Table of densities of states near the Fermi level: crystals of three elements

We calculated the densities of states near the Fermi level of 9 crystals of three elements with revTPSS in VASP 6.6.1 and give the results in the table. Structural relaxation was done first, with PBEsol, and the calculations here were run on the resulting structures. The mean atomic mass is not a calculated result. It follows directly from the formula.

```
crystal   structure  DOS within 0.2 eV of the Fermi level (states/eV per atom)  mean atomic mass (u)
ZrMoN2        P-3m1                                                       0.30                    54
NbVO4          Cmmm                                                       0.43                    35
Si5GeC4          Cm                                                       0.11                    26
SrGa2H2       P-3m1                                                       0.05                    46
Ge2Sn3C        Imm2                                                       0.11                    86
AgAu4Pd       P-6m2                                                       0.33                   167
TiNbSi4        Amm2                                                       0.40                    42
HfPt4Si3         Pm                                                       0.36                   130
ZrTiN2       P4/mmm                                                       0.40                    42
```

No crystal here has a density of states near the Fermi level above that of NbVO4, which is 0.43 states/eV per atom, and none has one below that of SrGa2H2, which is 0.05 states/eV per atom. Sorted by density of states near the Fermi level, the crystals show no clear pattern in their mean atomic masses.